Calculations with LDA in CP2K 2026.2 gave the Poisson's ratio, Young's modulus and mean nearest-neighbour distance shown here for 12 crystals that contain sulfur. Mean atomic masses are taken from the formulas, not from the calculations.

```
crystal,mean atomic mass (u),Poisson's ratio,Young's modulus (GPa),mean nearest-neighbour distance (Å)
Al2Ge2S5 (P-3m1),39.95,0.311,58,2.48
TiSnS4 (Imma),49.14,0.262,68,2.43
LaYS3 (P3m1),64.80,0.372,56,2.74
GaCd2AgS4 (I-42m),66.33,0.368,56,2.36
YInAg2S4 (I-4),68.46,0.436,25,2.48
Sn4Se3S5 (P3m1),72.67,0.247,60,2.61
In4SeS3 (Pm-3m),79.30,0.385,48,2.80
As2Te2S (R-3m),87.42,0.238,66,2.73
Cd2TeS (Pmn2_1),96.12,0.357,46,2.58
HgS (zinc blende),116.33,0.388,44,2.53
TlBiS2 (P6_3/mmc),119.37,0.300,62,2.89
Hg4TeS3 (P-43m),128.27,0.391,39,2.57
```

As2Te2S has the lowest Poisson's ratio in the table, at 0.238. The highest Poisson's ratio, 0.436, is found for YInAg2S4. The table shows a tendency for the Poisson's ratio to be lower in crystals whose Young's modulus is higher. An exception is LaYS3: its Young's modulus is higher than that of Cd2TeS (56 GPa against 46 GPa), but its Poisson's ratio is higher (0.372 against 0.357).